# Computed effective hole mass and band gap for crystals that contain cadmium

The following table gives calculated values of effective hole mass and band gap for 9 crystals that contain cadmium. The calculations were carried out in SIESTA at the LDA level. The crystal structures were taken from an earlier relaxation with PBE. The mean atomic mass listed for each crystal follows from its formula alone and does not come from the calculations.

```
crystal              mean atomic mass (u)  hole mass (mₑ)  band gap (eV)
ScInCdO4 (Imma)                        48             2.2            1.7
ZnCdSn2O6 (R3)                         51             2.7            1.0
Zn2CdSnO4 (C2/m)                       53             1.7            0.9
Mg3ZnCd2Hg2Se8 (Cm)                    87             0.2            0.7
ZnCd4Te5 (Imm2)                       115             0.1            0.5
Rb2CdSnI6 (P4/m)                      116             0.3            1.0
MgCd3HgTe5 (Imm2)                     120             0.1            0.4
CsRbCdSnI6 (P2/m)                     121             0.3            0.8
Cs2CdSnI6 (P4/m)                      126             0.3            0.7
```

At the upper end of the band gap values stands ScInCdO4 with 1.7 eV, and at the lower end stands MgCd3HgTe5 with 0.4 eV. A general tendency emerges from the data, in that a larger band gap is usually found in crystals with a larger effective hole mass. One pair that departs from this trend is Zn2CdSnO4 and Rb2CdSnI6. Although the effective hole mass of Zn2CdSnO4 is larger (1.7 mₑ compared with 0.3 mₑ), its band gap of 0.9 eV is smaller than the 1.0 eV found for Rb2CdSnI6. The 3 crystals that contain oxygen have a mean band gap of 1.2 eV, while the remaining crystals average 0.7 eV.